**Crystals that contain platinum: mean nearest-neighbour distance and density**

For this exercise I calculated the mean nearest-neighbour distance and density of 9 crystals that contain platinum with MACE-MPA-0+D3(BJ), running MACE 0.3.16, and collected the results in the table below. The mean atomic mass in the table is not a result of the calculations. It follows from the formula alone.

| crystal | structure | mean nearest-neighbour distance (Å) | mean atomic mass (u) | density (g/cm³) |
|---|---|---|---|---|
| K2PtIBr3 | Amm2 | 2.7498 | 91 | 4.272 |
| PdPtCl4 | Pc | 2.3189 | 74 | 5.436 |
| ZrPtSe2S2 | Pm | 2.4840 | 85 | 6.479 |
| PtS2 | CdI2 type | 2.3984 | 86 | 7.854 |
| BaSrPt2O6 | P-6m2 | 2.2003 | 71 | 7.886 |
| Mg2Pt3O8 | R-3m | 2.0442 | 59 | 8.308 |
| PtSnS | P2_13 | 2.5141 | 115 | 9.888 |
| La4Pt4BiSb3 | P-43m | 2.9143 | 159 | 10.211 |
| Ti3Pt3Si2Ge | P-6 | 2.4838 | 95 | 10.817 |

The largest mean nearest-neighbour distance in the table belongs to La4Pt4BiSb3 (2.9143 Å), the smallest to Mg2Pt3O8 (2.0442 Å). I see a tendency for mean nearest-neighbour distance and mean atomic mass to go up together, with some exceptions. There are exceptions, such as K2PtIBr3 and PtSnS: K2PtIBr3 has the larger mean nearest-neighbour distance (2.7498 Å against 2.5141 Å), yet its mean atomic mass is lower (91 u against 115 u).